## Lattice parameter a, shear modulus and formation energy for crystals of space group Im-3m

This page collects calculated lattice parameter a, shear modulus and formation energy for 12 crystals of space group Im-3m. The calculations used r2SCAN as implemented in the unnamed code.

<table>
<tr><th>crystal</th><th>a (Å)</th><th>shear modulus (GPa)</th><th>formation energy (eV/atom)</th></tr>
<tr><td>Li4Mg3Bi</td><td>6.87</td><td>21</td><td>-0.21</td></tr>
<tr><td>Y3ScCu4</td><td>6.82</td><td>37</td><td>-0.23</td></tr>
<tr><td>AlGa3Co4</td><td>5.68</td><td>98</td><td>-0.27</td></tr>
<tr><td>Y4InCu3</td><td>7.12</td><td>39</td><td>-0.29</td></tr>
<tr><td>Li4MgHg3</td><td>6.59</td><td>17</td><td>-0.30</td></tr>
<tr><td>Sc4Al3Cu</td><td>6.71</td><td>47</td><td>-0.43</td></tr>
<tr><td>Y4In3Cu</td><td>7.41</td><td>32</td><td>-0.50</td></tr>
<tr><td>Sc4AlRu3</td><td>6.47</td><td>61</td><td>-0.58</td></tr>
<tr><td>Al4NiRu3</td><td>5.91</td><td>123</td><td>-0.76</td></tr>
<tr><td>Al4RhRu3</td><td>5.96</td><td>117</td><td>-0.85</td></tr>
<tr><td>Th4As3P</td><td>7.26</td><td>37</td><td>-1.26</td></tr>
<tr><td>Th4AsP3</td><td>7.17</td><td>39</td><td>-1.29</td></tr>
</table>

- At the two ends of the shear modulus range are Al4NiRu3, with 123 GPa, and Li4MgHg3, with 17 GPa.
- Sorting by lattice parameter a roughly reverses the order by shear modulus: a larger lattice parameter a mostly goes with a lower shear modulus.
- Th4AsP3 and Li4MgHg3 break the pattern. Th4AsP3 has the larger lattice parameter a, 7.17 Å to 6.59 Å, but its shear modulus is higher, 39 GPa to 17 GPa.
- Likewise, Th4As3P has a larger lattice parameter a than Li4Mg3Bi (7.26 Å against 6.87 Å) but a shear modulus that is higher (37 GPa against 21 GPa).
- Among the 3 crystals that contain ruthenium, the shear modulus averages 100 GPa. The other crystals average 41 GPa.